We calculated the band gap, density and volume per atom of 8 crystals of space group P6_3mc with LDA in GPAW and give the results in the table.

| crystal | band gap (eV) | density (g/cm³) | volume per atom (Å³) |
|---|---|---|---|
| KSnP | 0.8 | 3.79 | 27.538 |
| TaSbC2 | 0.0 | 7.79 | 17.422 |
| KSnBi | 0.0 | 5.69 | 35.695 |
| KSnAs | 0.4 | 4.38 | 29.426 |
| NbSiC2 | 0.0 | 5.07 | 11.866 |
| TaPC2 | 0.0 | 8.64 | 11.339 |
| KSnSb | 0.2 | 4.56 | 33.923 |
| TiGeO4 | 4.4 | 2.28 | 22.404 |

On the whole, the density falls as the band gap rises: where the band gap is larger, the density tends to be lower.